So what's in the table: 8 point defects in crystals that contain zirconium, with maximum shift of a host atom and outward shift of the neighbours for each, worked out using EAM in LAMMPS.

| crystal | crystal structure | defect | max. shift of a host atom (Å) | mean outward shift of neighbours (Å) |
|---|---|---|---|---|
| Zr2Ti3 | Cm | Ti vacancy (site 4 of 6), cell of 29 atoms | 0.13 | −0.042 |
| Zr2Ni | I4/mcm | Ni vacancy, cell of 23 atoms | 0.04 | −0.034 |
| ZrMo2 | I4_1/amd | Zr-on-Mo antisite, −0.8% biaxial strain in the (001) plane, cell of 24 atoms | 0.05 | 0.043 |
| ZrNi2 | cubic Laves | Ni vacancy, cell of 23 atoms | 0.10 | −0.088 |
| Zr4CoAu | I422 | Co-on-Au antisite, cell of 24 atoms | 0.12 | −0.094 |
| ZrAl2 | P6_3/mmc | Al-on-Zr antisite, cell of 36 atoms | 0.04 | −0.004 |
| Zr2Ta3 | R-3m | Ta vacancy (14-fold site), cell of 34 atoms | 1.48 | −0.142 |
| ZrFe2 | cubic Laves | Fe vacancy, cell of 23 atoms | 0.06 | −0.052 |

Outward shift of the neighbours and maximum shift of a host atom mostly pull in opposite directions in this table. One exception is the Ti vacancy in Zr2Ti3 against the Ni vacancy in ZrNi2: the Ti vacancy in Zr2Ti3 has the larger outward shift of the neighbours (−0.042 Å versus −0.088 Å), but its maximum shift of a host atom is larger, 0.13 Å versus 0.10 Å. The largest outward shift of the neighbours in the table belongs to the Zr-on-Mo antisite in ZrMo2, at 0.043 Å, and the smallest to the Ta vacancy in Zr2Ta3, at −0.142 Å.